## Poisson's ratio and density of crystals of space group Pm that contain phosphorus

Below are 6 crystals of space group Pm that contain phosphorus with their Poisson's ratio and density. The values come from MACE-MPA-0 calculations run in MACE.

| crystal | Poisson's ratio | density (g/cm³) |
|---|---|---|
| Cd2GeSnAsP3 | 0.3761 | 4.7 |
| Al2In2BiP3 | 0.3549 | 4.7 |
| Al2In2SbP3 | 0.3196 | 4.1 |
| Al2In2AsP3 | 0.3126 | 3.9 |
| Al2In2SbAs2P | 0.3119 | 4.5 |
| Al3GaInAs2P3 | 0.3031 | 3.7 |

Among these crystals, Cd2GeSnAsP3 has the highest Poisson's ratio (0.3761) and Al3GaInAs2P3 the lowest Poisson's ratio (0.3031). Crystals with a higher density tend to have a higher Poisson's ratio as well. Compare Al2In2SbAs2P with Al2In2SbP3. With 4.5 g/cm³ against 4.1 g/cm³, Al2In2SbAs2P has the higher density. Its Poisson's ratio, however, is lower, at 0.3119 against 0.3196.